Calculations with PBEsol in GPAW supplied the degree of spin polarisation near the Fermi level and maximum atomic spin moment shown here for 10 crystals that contain cobalt. Only the formula is needed for the mean atomic mass, so it is not a result of the calculations.

\begin{tabular}{lrrrr}
\hline
crystal & structure & mean atomic mass (u) & degree of spin polarisation (\%) & max. spin moment of an atom (μB) \\
\hline
CoRuBi2O6 & C2/m & 67.40 & 0.9 & 0.644 \\
MgCoO2 & R-3m & 28.81 & 100.0 & 2.538 \\
Fe2CoPtB2 & Cm & 64.55 & 45.0 & 2.160 \\
InCo6BiN2 & P4/mmm & 70.54 & 58.1 & 1.038 \\
Fe5Co4Ni & P4/mmm & 57.36 & 68.4 & 2.725 \\
Fe2Co3Ni3 & R-3m & 58.07 & 76.3 & 2.606 \\
AlCo2 & cubic Laves & 48.28 & 56.3 & 1.258 \\
CoW2Mo & Heusler & 130.64 & 16.4 & 1.155 \\
CoNiCu & C2 & 60.39 & 72.1 & 1.656 \\
TiCoCu2 & Pmmm & 58.47 & 19.3 & 0.499 \\
\hline
\end{tabular}

Values of maximum atomic spin moment range from 0.499 μB for TiCoCu2 up to 2.725 μB for Fe5Co4Ni. Degree of spin polarisation near the Fermi level and maximum atomic spin moment tend to rise together here: where the degree of spin polarisation near the Fermi level is higher, the maximum atomic spin moment is usually larger too. For MgCoO2 (degree of spin polarisation near the Fermi level 100.0 %, maximum atomic spin moment 2.538 μB) and Fe5Co4Ni (degree of spin polarisation near the Fermi level 68.4 %, maximum atomic spin moment 2.725 μB), the tendency fails: the higher degree of spin polarisation near the Fermi level belongs to MgCoO2, yet its maximum atomic spin moment is smaller. InCo6BiN2 is another exception: its degree of spin polarisation near the Fermi level is higher than that of Fe2CoPtB2 (58.1 % vs. 45.0 %), yet its maximum atomic spin moment is smaller (1.038 μB vs. 2.160 μB).